### A comparison of ionisation energy and minimum direct gap in films that contain indium

The table below lists the ionisation energy and minimum direct gap of 10 films that contain indium, calculated with HSE06@PBE in GPAW 26.7.0. The crystal structures used in these calculations had previously been relaxed with PBE.

```json
[
  {"crystal": "In2O3(10-11)", "crystal structure": "R-3c", "film": "9.2 Å", "ionisation energy (eV)": 7.967, "minimum direct gap (eV)": 2.191},
  {"crystal": "Ga2InN3(010)", "crystal structure": "Imm2", "film": "5.0 Å", "ionisation energy (eV)": 6.671, "minimum direct gap (eV)": 2.092},
  {"crystal": "Al2InP3(100)", "crystal structure": "Cmc2_1", "film": "12.0 Å", "ionisation energy (eV)": 6.176, "minimum direct gap (eV)": 2.856},
  {"crystal": "AlGa2In3N6(10-10)", "crystal structure": "P31m", "film": "10.1 Å", "ionisation energy (eV)": 6.112, "minimum direct gap (eV)": 1.717},
  {"crystal": "AlIn2N3(100)", "crystal structure": "Cmc2_1", "film": "10.3 Å", "ionisation energy (eV)": 5.996, "minimum direct gap (eV)": 1.789},
  {"crystal": "GaInP2(11-20)", "crystal structure": "P3m1", "film": "6.1 Å", "ionisation energy (eV)": 5.949, "minimum direct gap (eV)": 2.107},
  {"crystal": "Ga4InP5(100)", "crystal structure": "Imm2", "film": "5.9 Å", "ionisation energy (eV)": 5.810, "minimum direct gap (eV)": 1.403},
  {"crystal": "AlIn3P4(010)", "crystal structure": "Cm", "film": "10.3 Å", "ionisation energy (eV)": 5.739, "minimum direct gap (eV)": 1.966},
  {"crystal": "Al2InAs3(11-20)", "crystal structure": "P3m1", "film": "6.2 Å", "ionisation energy (eV)": 5.620, "minimum direct gap (eV)": 1.218},
  {"crystal": "In3AsP2(100)", "crystal structure": "I-4m2", "film": "6.4 Å", "ionisation energy (eV)": 5.451, "minimum direct gap (eV)": 1.568}
]
```

The minimum direct gap ranges from 1.218 eV for Al2InAs3(11-20) to 2.856 eV for Al2InP3(100). For most pairs of crystals in the table, the one with the larger minimum direct gap also has the higher ionisation energy. One departure from the trend concerns GaInP2(11-20) and AlGa2In3N6(10-10). With 2.107 eV against 1.717 eV, GaInP2(11-20) has the larger minimum direct gap, but its ionisation energy (5.949 eV) is lower than that of AlGa2In3N6(10-10) (6.112 eV).